Computed values for crystals that contain lead: shear modulus, elastic constant C44, elastic constant C33 and Debye temperature

The following table gives calculated values for 12 crystals that contain lead: the shear modulus, elastic constant C44, elastic constant C33 and Debye temperature, obtained with PBE in VASP.

```
crystal              shear modulus (GPa)  C44 (GPa)  C33 (GPa)  elastic Debye temperature (K)
Li4PbSe2I2 (P4/mmm)                   11       8.58         34                          178.8
BaPbF4 (R-3m)                         23      23.84         90                          240.8
MgPbSeS (R3m)                         30      35.71         96                          257.6
SnPbTeS (P4/mmm)                      26      15.61        118                          211.7
SnPb4Se5 (I4/mmm)                     28      17.29        118                          205.0
Si5Pb (P3m1)                          38      36.55        136                          350.0
YPbPTe (P4/mmm)                       34      18.81        138                          247.2
TaPb2BiO6 (R-3)                       42      49.99        145                          279.9
WPb2 (P6_222)                         30      31.83        181                          170.5
GaPb2SbO6 (P4/mmm)                    73      57.37        218                          402.6
Sr2HfPbO6 (P4/mmm)                    76      59.92        266                          432.1
TiAl2PbO6 (P4/mmm)                   108     108.22        308                          617.1
```

- The Debye temperature mostly follows the elastic constant C44: crystals with a higher elastic constant C44 generally show a higher Debye temperature.
- Not every pair follows the tendency. WPb2 has the higher elastic constant C44 (31.83 GPa, compared with 15.61 GPa for SnPbTeS), yet its Debye temperature is lower (170.5 K, compared with 211.7 K).
- The Debye temperature ranges from 170.5 K for WPb2 to 617.1 K for TiAl2PbO6.

These results do not tell us whether each crystal can actually be made. Some of them are known only from calculations.